### Crystals that contain aluminium: calculated formation energy, volume per atom and density

Table 1 gives calculated values of formation energy, volume per atom and density for 12 crystals that contain aluminium. The calculations used PBE+D3(BJ) and were run in ABINIT. The mean atomic mass is included for reference. It is obtained from the formula rather than computed.

```json
[
  {"crystal": "AlHO2", "structure": "Pnnm", "formation energy (eV/atom)": -2.322, "volume per atom (Å³)": 6.95, "mean atomic mass (u)": 15.0, "density (g/cm³)": 3.58},
  {"crystal": "AlHO2", "structure": "Pmn2_1", "formation energy (eV/atom)": -2.330, "volume per atom (Å³)": 7.08, "mean atomic mass (u)": 15.0, "density (g/cm³)": 3.52},
  {"crystal": "AlHO2", "structure": "Pmmn", "formation energy (eV/atom)": -2.291, "volume per atom (Å³)": 8.06, "mean atomic mass (u)": 15.0, "density (g/cm³)": 3.09},
  {"crystal": "AlBPN", "structure": "P-6m2", "formation energy (eV/atom)": -0.456, "volume per atom (Å³)": 14.08, "mean atomic mass (u)": 20.7, "density (g/cm³)": 2.44},
  {"crystal": "AlAg2F5", "structure": "P4/mmm", "formation energy (eV/atom)": -2.157, "volume per atom (Å³)": 14.41, "mean atomic mass (u)": 42.2, "density (g/cm³)": 4.86},
  {"crystal": "KAlAgF5", "structure": "Pmmm", "formation energy (eV/atom)": -2.715, "volume per atom (Å³)": 15.47, "mean atomic mass (u)": 33.6, "density (g/cm³)": 3.61},
  {"crystal": "Al2SeS", "structure": "R3m", "formation energy (eV/atom)": -0.782, "volume per atom (Å³)": 22.89, "mean atomic mass (u)": 41.2, "density (g/cm³)": 2.99},
  {"crystal": "Al2SeS", "structure": "P-6m2", "formation energy (eV/atom)": -0.782, "volume per atom (Å³)": 22.95, "mean atomic mass (u)": 41.2, "density (g/cm³)": 2.98},
  {"crystal": "Al4Se3S", "structure": "P3m1", "formation energy (eV/atom)": -0.714, "volume per atom (Å³)": 23.79, "mean atomic mass (u)": 47.1, "density (g/cm³)": 3.29},
  {"crystal": "Al4TeSeS2", "structure": "P3m1", "formation energy (eV/atom)": -0.644, "volume per atom (Å³)": 24.25, "mean atomic mass (u)": 47.3, "density (g/cm³)": 3.24},
  {"crystal": "AlGa3Te2SeS", "structure": "P3m1", "formation energy (eV/atom)": -0.427, "volume per atom (Å³)": 26.56, "mean atomic mass (u)": 75.3, "density (g/cm³)": 4.71},
  {"crystal": "Al2Ga2Te2SeS", "structure": "P3m1", "formation energy (eV/atom)": -0.426, "volume per atom (Å³)": 26.60, "mean atomic mass (u)": 70.0, "density (g/cm³)": 4.37}
]
```

Across the table, the volume per atom is largest for Al2Ga2Te2SeS and smallest for AlHO2 (Pnnm). The two values are 26.60 Å³ and 6.95 Å³. In most cases, a higher mean atomic mass goes with a larger volume per atom. The trend does not hold for AlAg2F5 relative to Al2SeS (R3m). The mean atomic mass is higher for AlAg2F5 (42.2 u) than for Al2SeS (R3m) (41.2 u). The volume per atom of AlAg2F5 (14.41 Å³) is nonetheless smaller than that of Al2SeS (R3m) (22.89 Å³). Averaged over the 3 crystals that contain oxygen, the volume per atom is 7.36 Å³. For the rest of the table the mean is 21.22 Å³.